Films with (10-10) faces: surface energy and mean nearest-neighbour distance from calculation

This table reports the surface energy and mean nearest-neighbour distance of 6 films with (10-10) faces, calculated with PET-OMat-S using UPET.

| crystal | crystal structure | film | surface energy (J/m²) | mean nearest-neighbour distance (Å) |
|---|---|---|---|---|
| MnTe(10-10) | NiAs type | 3.7 Å | 0.44 | 2.82 |
| AuPt(10-10) | R-3m | 4.1 Å | 1.26 | 2.71 |
| Zn5Au(10-10) | P-62m | 4.1 Å | 0.80 | 2.64 |
| AlNi(10-10) | R-3m | 6.2 Å | 1.34 | 2.42 |
| Cr2AlC(10-10) | P6_3/mmc | 9.8 Å | 2.66 | 2.12 |
| MoN(10-10) | P6_3/mmc | 5.0 Å | 1.56 | 2.11 |

- The smallest mean nearest-neighbour distance is found for MoN(10-10) (2.11 Å), the largest mean nearest-neighbour distance for MnTe(10-10) (2.82 Å).
- Moving to entries with a higher surface energy, one usually finds that the mean nearest-neighbour distance is smaller.
- Compared with Zn5Au(10-10), AuPt(10-10) has a higher surface energy (1.26 J/m² vs. 0.80 J/m²) and still a larger mean nearest-neighbour distance (2.71 Å vs. 2.64 Å), contrary to the trend.